Computed longitudinal speed of sound and estimated Vickers hardness for a set of crystals of three elements

This table summarises the longitudinal speed of sound and estimated Vickers hardness of 9 crystals of three elements. Each value comes from a PET-OMat-S calculation run in UPET.

| crystal | structure | longitudinal speed of sound (km/s) | estimated Vickers hardness (GPa) |
|---|---|---|---|
| B2PN | Pmc2_1 | 12.6 | 32 |
| Si3GeC2 | P3m1 | 7.3 | 8 |
| Al5As2P3 | Cm | 6.8 | 7 |
| Al3As2P | Imm2 | 6.3 | 6 |
| Ga5AsN4 | R3m | 6.0 | 10 |
| Ga4SbP3 | P-43m | 5.1 | 6 |
| Al2SbAs | Pmc2_1 | 5.1 | 5 |
| AlIn5P6 | Pm | 5.0 | 5 |
| AlIn2Sb3 | Imm2 | 3.6 | 3 |

On the whole, the estimated Vickers hardness tends to rise with the longitudinal speed of sound. Al5As2P3 and Ga5AsN4 go against this tendency. Al5As2P3 has the higher longitudinal speed of sound (6.8 km/s against 6.0 km/s), yet its estimated Vickers hardness is lower (7 GPa against 10 GPa).

Averaged over the 5 crystals that contain aluminium, the estimated Vickers hardness is 5 GPa. The remaining crystals average 14 GPa. At 32 GPa, the estimated Vickers hardness of B2PN is the highest in the set. At the other end, AlIn2Sb3 has an estimated Vickers hardness of 3 GPa.